Exercise on crystals that contain caesium: Debye temperature and elastic constant C13

We start from 11 crystals that contain caesium. For each of them the table gives the Debye temperature and elastic constant C13, calculated at the PET-OMat-S level with UPET.

| crystal | structure | elastic Debye temperature (K) | C13 (GPa) |
|---|---|---|---|
| CsLu2AsC | P4mm | 164.47 | 9 |
| CsSnBrCl2 | P4/mmm | 157.86 | 7 |
| CsNiCl3 | P6_3/mmc | 148.01 | 7 |
| Cs3SbAsBr9 | P3m1 | 105.01 | 6 |
| CsK3Cl4 | R-3m | 189.62 | 11 |
| CsCu4As3 | P4/mmm | 204.69 | 28 |
| Cs4Ni3HgF12 | R-3m | 223.97 | 30 |
| CsAlC2O6 | R-3 | 410.93 | 34 |
| Cs2HgPbBr6 | P4/mmm | 126.89 | 11 |
| CsZr2P2 | I4/mmm | 172.76 | 2 |
| CsRbICl | P4mm | 104.21 | 4 |

Of the crystals in the table, CsAlC2O6 has the highest elastic constant C13, 34 GPa, and CsZr2P2 has the lowest, 2 GPa. Crystals with a higher Debye temperature mostly have a higher elastic constant C13 as well, although this is a tendency rather than a strict rule.

The tendency does not hold for CsZr2P2 and Cs2HgPbBr6. The Debye temperature of CsZr2P2 is higher, 172.76 K against 126.89 K, but its elastic constant C13, 2 GPa, is lower than that of Cs2HgPbBr6, 11 GPa. Split the table into the 4 crystals that contain chlorine and the rest. The mean elastic constant C13 is 7 GPa in the first group and 17 GPa in the second.